The table below lists the bulk modulus and elastic constant C33 of 9 crystals of space group I4_1md, calculated at the r2SCAN level with the unnamed code.

| crystal | bulk modulus (GPa) | C33 (GPa) |
|---|---|---|
| NbN | 331.2 | 645 |
| LaIrGe | 114.9 | 199 |
| WMoC | 314.4 | 525 |
| HfGeO4 | 224.8 | 503 |
| TaN | 358.7 | 709 |
| TiWN | 277.5 | 397 |
| NbAs | 171.5 | 237 |
| LaAlGe | 75.6 | 172 |
| TiMoC | 202.9 | 277 |

Crystals whose elastic constant C33 is higher mostly show a higher bulk modulus as well. Compare HfGeO4 with TiWN: elastic constant C33 503 GPa against 397 GPa, bulk modulus 224.8 GPa against 277.5 GPa. Here the higher elastic constant C33 comes with a lower bulk modulus, contrary to the tendency. For elastic constant C33, the extremes are TaN at 709 GPa and LaAlGe at 172 GPa, the former being the highest and the latter the lowest in the table.